The table covers 15 crystals that contain niobium. Each row gives mean nearest-neighbour distance, density and density of states near the Fermi level as calculated with PBE, using CP2K 2026.2.

\begin{tabular}{lrrrr}
\hline
crystal & structure & mean nearest-neighbour distance (Å) & density (g/cm³) & DOS within 0.2 eV of the Fermi level (states/eV per atom) \\
\hline
Ta5NbSb2 & P-4m2 & 2.73 & 13.83 & 0.4 \\
NbRuMo2 & Heusler & 2.74 & 10.13 & 1.2 \\
NbRu & P4/mmm & 2.76 & 10.08 & 1.2 \\
NbRu & Cmmm & 2.67 & 9.99 & 1.3 \\
HfNbMo2C2 & P3m1 & 2.17 & 9.75 & 0.4 \\
TaNbSi & P3m1 & 2.55 & 9.42 & 0.5 \\
NbNi6Mo & P-6m2 & 2.53 & 9.23 & 0.7 \\
TaNbC2 & R3m & 2.08 & 8.82 & 0.4 \\
HfNbSiC & R3m & 2.36 & 8.66 & 0.7 \\
NbMoN2 & Pmm2 & 2.21 & 8.53 & 0.4 \\
NbAlCo2 & P4/mmm & 2.53 & 7.64 & 0.8 \\
YNbTe2 & P-3m1 & 2.92 & 7.14 & 0.6 \\
NbVC2 & R-3m & 2.14 & 6.88 & 0.4 \\
NbH2 & fluorite & 1.97 & 6.69 & 0.3 \\
NbAlN2 & P-3m1 & 2.10 & 6.24 & 0.3 \\
\hline
\end{tabular}

As a rule, though not a strict one, a crystal with a larger mean nearest-neighbour distance also has a higher density of states near the Fermi level. Against this tendency, Ta5NbSb2 has a larger mean nearest-neighbour distance than HfNbSiC (2.73 Å against 2.36 Å) and yet a lower density of states near the Fermi level (0.4 states/eV per atom against 0.7 states/eV per atom). The mean nearest-neighbour distance hardly separates Ta5NbSb2 (2.73 Å) from NbRuMo2 (2.74 Å), while the density of states near the Fermi level does: 0.4 states/eV per atom for Ta5NbSb2, 1.2 states/eV per atom for NbRuMo2. The mean nearest-neighbour distance ranges from 1.97 Å for NbH2 up to 2.92 Å for YNbTe2.